Computed minimum direct gap, ionisation energy and electron affinity across films that contain iodine

What follows is a table of minimum direct gap, ionisation energy and electron affinity for 12 films that contain iodine, computed with r2SCAN in VASP. The crystal structures had been relaxed with PBEsol before these calculations.

| crystal | crystal structure | film | minimum direct gap (eV) | ionisation energy (eV) | electron affinity (eV) |
|---|---|---|---|---|---|
| BaIF(100) | P4/nmm | 4.6 Å | 4.8 | 6.69 | 1.9 |
| CsI(001) | rock salt | 7.6 Å | 4.7 | 5.70 | 1.0 |
| KNaI2(11-20) | R-3m | 4.7 Å | 4.4 | 5.91 | 1.5 |
| CsPbI3(010) | Pnma | 4.8 Å | 3.5 | 6.23 | 2.7 |
| CsTlICl(110) | P4mm | 10.2 Å | 3.2 | 5.05 | 1.9 |
| Tl3IBr2(11-20) | P-6m2 | 9.1 Å | 2.8 | 5.32 | 2.5 |
| CuI(110) | zinc blende | 18.9 Å | 1.9 | 4.80 | 2.9 |
| In2IBr(110) | Amm2 | 9.8 Å | 1.7 | 4.92 | 3.3 |
| AgBiPI(11-20) | R3m | 8.1 Å | 1.2 | 5.06 | 4.2 |
| PtI2(110) | P2_1/c | 10.3 Å | 0.7 | 5.46 | 4.8 |
| Cs2SnI6(111) | Fm-3m | 13.3 Å | 0.6 | 5.87 | 5.3 |
| AgIO4(100) | I-42m | 7.8 Å | 0.5 | 6.73 | 6.2 |

The largest minimum direct gap in the table belongs to BaIF(100) at 4.8 eV, and the smallest to AgIO4(100) at 0.5 eV. There is a tendency for electron affinity and minimum direct gap to move in opposite directions: where the electron affinity is larger, the minimum direct gap is usually smaller. Not every crystal follows the trend. For BaIF(100) the electron affinity is 1.9 eV, larger than the 1.5 eV of KNaI2(11-20), and still its minimum direct gap (4.8 eV) is larger than that of KNaI2(11-20) (4.4 eV).